This table holds the band gap and density that I calculated for 13 crystals that contain calcium. The calculations were done with r2SCAN in VASP 6.6.1.

```
crystal                     band gap (eV)  density (g/cm³)
Ca2AgSb (Heusler)                    0.00             4.80
Ca2AsP5 (Cm)                         0.00             3.09
BaCaCoWO6 (F-43m)                    0.00             6.83
Ca3Ag (Cu3Au type)                   0.00             2.94
Ca2PdO3 (Immm)                       0.45             4.92
Ca3SiS (P3m1)                        1.07             2.10
SrCaZn4P4 (C2/m)                     1.10             4.31
Ca2Ag3AuSi2S8 (P2)                   1.52             4.40
SrCaPt2O6 (P-6m2)                    1.91             7.44
Ca5TeSe4 (I4/m)                      2.37             3.88
CaLiBr3 (cubic perovskite)           3.70             2.65
Ca3V2O8 (C2/m)                       3.85             3.44
CaBe3O4 (I-42m)                      5.68             3.12
```

I find the highest density for SrCaPt2O6 (7.44 g/cm³) and the lowest for Ca3SiS (2.10 g/cm³). I see no clear relation between the density and the band gap in this table. Among the entries, 5 crystals contain oxygen. Their mean density comes to 5.15 g/cm³, while the remaining crystals give 3.52 g/cm³.